# Debye temperature and shear modulus for crystals that contain oxygen

The table below gives calculated Debye temperature and shear modulus for 6 crystals that contain oxygen, obtained with HISS as implemented in the unnamed code. The column giving mean atomic mass is obtained from each formula and is not an outcome of the calculations.

\begin{tabular}{lrrr}
\hline
crystal & elastic Debye temperature (K) & shear modulus (GPa) & mean atomic mass (u) \\
\hline
Cd2SeO (P-4m2) & 211 & 18.89 & 79.9 \\
Zn2SeO (P-4m2) & 337 & 37.69 & 56.4 \\
Y3GaO (Pm-3m) & 368 & 52.83 & 70.5 \\
Ca6SiGeO2 (P4/mmm) & 524 & 57.84 & 37.3 \\
Ca2SiGeO6 (Fm-3m) & 894 & 159.20 & 27.7 \\
CaSiO3 (cubic perovskite) & 1025 & 179.82 & 23.2 \\
\hline
\end{tabular}

In this set, Debye temperature and shear modulus give one and the same ranking of the crystals. The 3 crystals that contain calcium have a mean shear modulus of 132.29 GPa. For the remaining entries the mean is 36.47 GPa.